Calculated band gaps of crystals that contain aluminium

The table gives band gaps for 6 crystals that contain aluminium, calculated with optB86b-vdW in VASP. The structures used here were relaxed in advance at the PBE+D3(BJ) level. The mean atomic mass comes from the formula, not from the calculations.

| crystal | structure | band gap (eV) | mean atomic mass (u) |
|---|---|---|---|
| AlB5N6 | P-62m | 3.37 | 14 |
| AlB5P6 | P-62m | 0.41 | 22 |
| AlB5As6 | P-62m | 0.29 | 44 |
| AlAuTeS | R3m | 0.00 | 96 |
| VAlSe4 | P2/m | 0.00 | 66 |
| AlB5Sb6 | P-62m | 0.00 | 68 |

The band gap decreases step by step in AlB5N6 3.37 eV, AlB5P6 0.41 eV, AlB5As6 0.29 eV, AlB5Sb6 0.00 eV, a series in which one element descends one group. Crystals with a larger band gap mostly have a lower mean atomic mass.